I ran r2SCAN calculations in the unnamed code for 13 point defects in crystals that contain oxygen and collected their density of states near the Fermi level and distance to the site's neighbours in the table below.

```
crystal	crystal structure	defect	DOS within 0.4 eV of the Fermi level (states/eV per atom)	mean distance to neighbours (Å)
HfWO4	P-1	25% Nb	0.4	2.097
RuO2	rutile	6.25% Cd	0.6	2.173
Hf2CO	R-3m	14.3% S	0.3	2.423
LaTiO3	Pnma	8.33% F	0.5	2.163
IrO2	P4_2/mnm	Na-doped, cell of 24 atoms	0.5	2.121
CdO	rock salt	3.7% As	0.1	2.561
Ti4O5	I4/m	Cd-doped, cell of 36 atoms	0.4	2.212
Ti5Ge3O	P6_3/mcm	Mn-doped, cell of 36 atoms	0.6	2.549
LaCuO3	R-3c	25% Cd	0.3	2.143
BaRuO3	P6_3/mmc	P-doped, cell of 30 atoms	0.6	2.065
Ba2IrO4	I4/mmm	S-doped, cell of 35 atoms	0.5	2.326
Gd2BiO2	I4/mmm	25% F	0.2	2.384
SrCuO2	P4/mmm	Ga-doped, cell of 32 atoms	0.2	1.916
```

I see no clear relation between density of states near the Fermi level and distance to the site's neighbours in this table. No crystal in the table exceeds CdO with 3.7% As in distance to the site's neighbours (2.561 Å), and none falls below Ga-doped SrCuO2 (1.916 Å).